### Table of minimum direct gap and electron affinity for films that contain oxygen

For 12 films that contain oxygen we give the minimum direct gap and electron affinity. All values were computed with PBE+D3(BJ) using VASP. Before these calculations, the structures were relaxed with PBEsol.

| crystal | crystal structure | film | minimum direct gap (eV) | electron affinity (eV) |
|---|---|---|---|---|
| Cd2SnO4(010) | Pbam | 14.9 Å | 0.59 | 5.25 |
| GeSnO4(001) | P2_1/c | 4.9 Å | 1.21 | 6.25 |
| AlInO3(11-20) | R3c | 10.3 Å | 1.89 | 4.70 |
| Li2AlGaO4(010) | C2/m | 4.3 Å | 2.04 | 3.27 |
| MgZnO2(110) | P4/mmm | 10.6 Å | 2.71 | 3.16 |
| SiGeO4(001) | C2 | 19.0 Å | 2.82 | 5.44 |
| SrMgO2(001) | Pnma | 10.8 Å | 2.92 | 2.65 |
| CdBiBrO2(010) | P2_1/m | 6.3 Å | 2.99 | 2.96 |
| SiGeN2O(100) | P2_1 | 19.2 Å | 3.08 | 3.81 |
| Al2O3(0001) | R-3c | 8.7 Å | 4.84 | 1.83 |
| BeO(101) | P4_2/mnm | 11.6 Å | 5.58 | 1.61 |
| KClO4(001) | Pnma | 10.9 Å | 5.61 | 1.86 |

The largest electron affinity belongs to GeSnO4(001) (6.25 eV) and the smallest to BeO(101) (1.61 eV). On the whole, the minimum direct gap is smaller where the electron affinity is larger. The tendency does not hold for SiGeO4(001) and AlInO3(11-20). Although SiGeO4(001) has the larger electron affinity of the two (5.44 eV, 4.70 eV), its minimum direct gap of 2.82 eV is larger than the 1.89 eV of AlInO3(11-20).